For 9 point defects in crystals that contain sulfur, the table gives the change in volume per atom and distance to the site's neighbours as calculated with r2SCAN in VASP.

| crystal | crystal structure | defect | change in volume (%) | mean distance to neighbours (Å) |
|---|---|---|---|---|
| CdS | zinc blende | 6.25% I | 3.5 | 3.0046 |
| InS | Pnnm | 12.5% Pb | −3.0 | 2.8543 |
| GeSnTeS | R3m | 25% P | −2.7 | 2.8329 |
| SnS2 | Fd-3m | Li-doped, cell of 24 atoms | −0.3 | 2.6523 |
| CdZnS2 | P-4m2 | 12.5% In | 1.2 | 2.5531 |
| TaCu3S4 | P-43m | 25% As | 1.5 | 2.4479 |
| In2S3 | R-3c | Si-doped, cell of 30 atoms | −1.5 | 2.4314 |
| CuAsS | Pnma | 25% Zn | 2.4 | 2.3961 |
| ZnS | P6_3mc | 12.5% F | −2.3 | 2.2083 |

No clear connection between the distance to the site's neighbours and the change in volume per atom can be seen here. TaCu3S4 with 25% As and Si-doped In2S3 have nearly the same distance to the site's neighbours (2.4479 Å and 2.4314 Å) but clearly different values of change in volume per atom (1.5 % and −1.5 %).